Densities of states near the Fermi level across crystals of space group Immm

For 14 crystals of space group Immm, the densities of states near the Fermi level below were calculated with PBE in VASP 6.6.1. Geometries were relaxed with PBEsol in a preceding step. Unlike the other columns, the mean atomic mass follows directly from the formula.

| crystal | DOS within 0.2 eV of the Fermi level (states/eV per atom) | mean atomic mass (u) |
|---|---|---|
| Ga4Mo | 0.28 | 75.0 |
| Hf2TiC3 | 0.14 | 73.5 |
| Zn2PbSe3 | 0.15 | 95.8 |
| Hg2PbTeSe2 | 0.32 | 149.0 |
| MoB4 | 0.08 | 27.8 |
| ZnHg2TeSe2 | 0.46 | 125.4 |
| Sc3CoC4 | 0.38 | 30.2 |
| Au4Pt | 0.36 | 196.6 |
| Ag4Pt | 0.32 | 125.3 |
| Zn2SnSe3 | 0.23 | 81.1 |
| Y2AlSi2 | 0.48 | 52.2 |
| Ta2VC3 | 0.43 | 74.8 |
| ZrHf2S6 | 0.18 | 71.2 |
| Ga4W | 0.31 | 92.5 |

The highest density of states near the Fermi level belongs to Y2AlSi2, the lowest to MoB4. No clear trend links mean atomic mass and density of states near the Fermi level across these crystals. The density of states near the Fermi level of Hf2TiC3 is 0.14 states/eV per atom, that of Ta2VC3 0.43 states/eV per atom, although their mean atomic mass is nearly the same (73.5 u against 74.8 u).